The following 14 crystals that contain aluminium were calculated with PBEsol in VASP 6.6.1, and the table reports their density and volume per atom. The mean atomic mass requires no calculation beyond the chemical formula of each crystal.

```
crystal      structure  mean atomic mass (u)  density (g/cm³)  volume per atom (Å³)
AlIn7Sb5As3       P3m1                   104             5.49                 31.45
Al2Ga3InSb6       P3m1                    92             5.14                 29.86
Al8Sb3As4N        P3m1                    56             3.95                 23.48
LuAl5           P6/mmm                    52             4.64                 18.47
Ti4Nb3Al9       P4/mmm                    45             4.64                 15.94
AlPtMo6          P-4m2                   100            10.97                 15.10
Al2PN             Ima2                    25             2.75                 14.91
ZrMn4Al8        I4/mmm                    41             4.86                 13.85
Al4NiCu3            R3                    45             5.73                 12.94
Al5Ni2CuRu2       P2/m                    52             6.84                 12.57
YAl2GaO6            Pm                    31             4.56                 11.24
Sc4AlInN6           Cm                    34             5.11                 10.98
GaAlN2            Ima2                    31             4.74                 10.92
Al2BN3           P-3m1                    18             4.06                  7.28
```

There is a general tendency for the volume per atom to increase along with the mean atomic mass, with some departures from it. Al5Ni2CuRu2 and Al2PN run counter to this tendency. Al5Ni2CuRu2 has the higher mean atomic mass of the two, 52 u against 25 u, but a smaller volume per atom, 12.57 Å³ against 14.91 Å³. Another exception concerns AlPtMo6 and Al8Sb3As4N. Although the mean atomic mass of AlPtMo6 (100 u) is higher than that of Al8Sb3As4N (56 u), the volume per atom of AlPtMo6 (15.10 Å³) is smaller than that of Al8Sb3As4N (23.48 Å³).